Calculated mean nearest-neighbour distance and surface energy for films that contain silicon

Below you find the mean nearest-neighbour distance and surface energy of 10 films that contain silicon. None of these values were measured. They were calculated with SevenNet-0 in SevenNet 0.13.0.

| crystal | crystal structure | film | mean nearest-neighbour distance (Å) | surface energy (J/m²) |
|---|---|---|---|---|
| BeFeCoSi(110) | F-43m | 7.5 Å | 2.279 | 1.973 |
| NiPtSi2(010) | Pmc2_1 | 22.9 Å | 2.343 | 1.617 |
| PtRuRe2Si2(100) | Pmn2_1 | 7.9 Å | 2.432 | 1.599 |
| MgSiO3(001) | C2/c | 7.4 Å | 1.695 | 1.406 |
| CoNiSiGe(010) | P2_1/m | 8.1 Å | 2.278 | 1.397 |
| PdPtSi2(010) | Pmc2_1 | 18.0 Å | 2.426 | 1.277 |
| ZrSiO4(110) | I4_1/amd | 7.0 Å | 1.735 | 1.127 |
| Co2NiSi6(11-20) | P-3m1 | 3.8 Å | 2.279 | 1.125 |
| NiRuSiGe(001) | P2_1 | 4.7 Å | 2.373 | 1.117 |
| NiSi2(111) | fluorite | 12.6 Å | 2.328 | 0.764 |

The mean nearest-neighbour distance does not rise or fall in any clear way with the surface energy. For these crystals, the two seem unrelated. The mean nearest-neighbour distance is largest for PtRuRe2Si2(100). Its value is 2.432 Å. The mean nearest-neighbour distance is smallest for MgSiO3(001). Its value is 1.695 Å. MgSiO3(001) and CoNiSiGe(010) make an instructive pair. The surface energy is 1.406 J/m² for MgSiO3(001) and 1.397 J/m² for CoNiSiGe(010). The mean nearest-neighbour distance, however, is 1.695 Å for MgSiO3(001) and 2.278 Å for CoNiSiGe(010).